Crystals that contain hafnium: calculated density and volume per atom

Here we compare 17 crystals that contain hafnium in terms of their density and volume per atom. The values were computed with PET-OMat-S, using UPET 0.3.1. Only the mean atomic mass is not a calculated quantity here. It is determined by the chemical formula.

| crystal | structure | mean atomic mass (u) | density (g/cm³) | volume per atom (Å³) |
|---|---|---|---|---|
| HfSn2 | P6_222 | 138.6 | 10.1 | 22.8 |
| ZrHf | Cmmm | 134.9 | 9.9 | 22.6 |
| ZrHfS4 | P2_1/c | 66.3 | 4.9 | 22.5 |
| Hf3Ag | Cu3Au type | 160.8 | 12.8 | 20.9 |
| Hf4Si4P2ICl | I4mm | 87.5 | 8.0 | 18.2 |
| HfTi3Si8 | Amm2 | 45.6 | 5.1 | 14.9 |
| Zr4Hf2B5C | P3m1 | 65.7 | 7.7 | 14.2 |
| HfV3Si8 | Amm2 | 46.3 | 5.5 | 13.9 |
| HfTiPb2O6 | I4mm | 73.7 | 8.9 | 13.7 |
| HfVW2N2 | P4mm | 104.2 | 14.1 | 12.3 |
| HfTiO4 | P-42_1m | 48.4 | 6.9 | 11.7 |
| ZrHfGe2O8 | Pmmm | 45.2 | 6.5 | 11.5 |
| ZrHfSnO6 | P3m1 | 53.8 | 8.0 | 11.2 |
| Hf2TiSiO8 | Cmm2 | 46.7 | 7.1 | 11.0 |
| HfTiTaNbN4 | P2/m | 69.5 | 10.7 | 10.8 |
| ZrHfGe2O8 | I-4 | 45.2 | 7.1 | 10.7 |
| HfGeO4 | I4_1/a | 52.5 | 8.3 | 10.5 |

The mean atomic mass and the density broadly go together: where the mean atomic mass is higher, the density is usually higher as well. A counterexample is provided by ZrHfS4 and ZrHfGe2O8 (I-4). With a mean atomic mass of 66.3 u, ZrHfS4 lies above ZrHfGe2O8 (I-4) at 45.2 u, but its density, at 4.9 g/cm³, is lower than the 7.1 g/cm³ found for ZrHfGe2O8 (I-4). The atoms of ZrHfS4 are heavier than those of ZrHfGe2O8 (I-4), yet ZrHfS4 is the less dense crystal. This is because each atom of ZrHfS4 occupies 22.5 Å³, while in ZrHfGe2O8 (I-4) it occupies 10.7 Å³. A useful split is between the 4 crystals that contain silicon and the others. The mean density is 6.4 g/cm³ for the former and 8.9 g/cm³ for the latter. In this set, no crystal exceeds HfVW2N2 in density (14.1 g/cm³), and none falls below ZrHfS4 (4.9 g/cm³).